# Calculated density and band gap: crystals of space group I4mm

Here you find 13 crystals of space group I4mm. For each of them, the density and band gap were calculated with PBE in VASP, and the table shows the results.

```json
[
  {"crystal": "OsTe", "density (g/cm³)": 12.93, "band gap (eV)": 0.0},
  {"crystal": "InBi3O", "density (g/cm³)": 8.86, "band gap (eV)": 0.0},
  {"crystal": "SnPb3O4", "density (g/cm³)": 7.69, "band gap (eV)": 1.3},
  {"crystal": "NbAs", "density (g/cm³)": 7.59, "band gap (eV)": 0.0},
  {"crystal": "SiBi2Te5", "density (g/cm³)": 6.47, "band gap (eV)": 0.0},
  {"crystal": "La2SnO4", "density (g/cm³)": 6.40, "band gap (eV)": 1.8},
  {"crystal": "AgCl", "density (g/cm³)": 5.23, "band gap (eV)": 1.2},
  {"crystal": "TaAl4", "density (g/cm³)": 4.26, "band gap (eV)": 0.0},
  {"crystal": "LiBr", "density (g/cm³)": 3.45, "band gap (eV)": 4.9},
  {"crystal": "Na3LaO3", "density (g/cm³)": 3.39, "band gap (eV)": 1.0},
  {"crystal": "RbBr", "density (g/cm³)": 3.19, "band gap (eV)": 4.2},
  {"crystal": "SrCl2", "density (g/cm³)": 3.02, "band gap (eV)": 5.2},
  {"crystal": "LiCl", "density (g/cm³)": 2.06, "band gap (eV)": 6.1}
]
```

If you compare the density and the band gap column, you will see that a higher density mostly goes with a smaller band gap. Not every pair fits. Take SnPb3O4 (density 7.69 g/cm³, band gap 1.3 eV) and TaAl4 (density 4.26 g/cm³, band gap 0.0 eV): SnPb3O4 has the higher density, yet its band gap is larger. The tendency is broken once more by La2SnO4 and Na3LaO3. Although the density of La2SnO4 is higher (6.40 g/cm³ against 3.39 g/cm³), the band gap of La2SnO4 is larger, with 1.8 eV against 1.0 eV.

As a rule, PBE gives band gaps smaller than those found in measurements.